Listed are 14 crystals that contain silicon with their density, minimum optical phonon frequency and maximum zone-centre phonon frequency without LO shift, all calculated with MACE-MPA-0 as implemented in MACE.

| crystal | structure | density (g/cm³) | min. optical phonon at Γ (cm⁻¹) | max. phonon at Γ, no LO shift (cm⁻¹) |
|---|---|---|---|---|
| SiGe2SnO8 | P3 | 3.059 | -77.5 | 1064 |
| VSi3C4 | P3m1 | 3.531 | 126.4 | 808 |
| LiOsSi2O6 | Fm-3m | 5.101 | -279.8 | 780 |
| NbSi3Ge2C2 | P3m1 | 4.967 | 42.0 | 768 |
| ZrSi2SnC2 | Imm2 | 5.115 | 58.2 | 661 |
| W2MoSi6 | C222 | 8.697 | 126.7 | 430 |
| Ti3Co3Si2Ge | P-6 | 6.265 | 96.6 | 410 |
| HfTi2NbSi4 | Pmmm | 6.338 | -97.7 | 370 |
| NiIrRuSi6 | Imm2 | 6.486 | 61.5 | 356 |
| ZrHfSiGe | Pm | 8.575 | 94.1 | 341 |
| NbPdSi | P-62m | 8.393 | 94.8 | 337 |
| ZrPtSi | Pnma | 10.488 | 81.7 | 335 |
| ZrTiSi3Ge | C2 | 5.216 | 124.6 | 327 |
| Pt2Si3 | P6_3/mmc | 9.825 | 38.3 | 326 |

As a rule, though not strictly, the maximum zone-centre phonon frequency without LO shift falls as the density rises in this table. Compare W2MoSi6 with ZrTiSi3Ge: the density is 8.697 g/cm³ against 5.216 g/cm³, while the maximum zone-centre phonon frequency without LO shift is 430 cm⁻¹ against 327 cm⁻¹, so the maximum zone-centre phonon frequency without LO shift of W2MoSi6 is higher despite its higher density. The table reports imaginary phonon frequencies as negative numbers. Any negative entry marks the structure as unstable in its current form.